Films with (001) faces: work function and density of states near the Fermi level

We compute the work function and density of states near the Fermi level of 7 films with (001) faces with LDA, using VASP 6.6.1, and collect the results in the table. A relaxation with r2SCAN precedes these calculations and fixes the structures.

| crystal | crystal structure | film | work function (eV) | DOS within 0.2 eV of the Fermi level (states/eV per atom) |
|---|---|---|---|---|
| ThSb(001) | rock salt | 18.9 Å | 3.72 | 0.823 |
| YS(001) | rock salt | 10.9 Å | 2.82 | 0.516 |
| TiSiGe(001) | P2/c | 6.3 Å | 4.81 | 0.525 |
| LaNiSi2(001) | Cmcm | 6.1 Å | 3.97 | 0.761 |
| Ba2IrO4(001) | I4/mmm | 13.2 Å | 2.43 | 0.549 |
| NiSi(001) | P2_13 | 13.4 Å | 4.91 | 0.357 |
| Mo(001) | bcc | 11.0 Å | 4.24 | 0.973 |

Sorting by the density of states near the Fermi level leaves the work function without any clear pattern. Of all entries, Mo(001) has the highest density of states near the Fermi level, at 0.973 states/eV per atom, and NiSi(001) has the lowest, at 0.357 states/eV per atom. YS(001) and TiSiGe(001) have nearly the same density of states near the Fermi level (0.516 states/eV per atom and 0.525 states/eV per atom) but clearly different values of the work function (2.82 eV and 4.81 eV).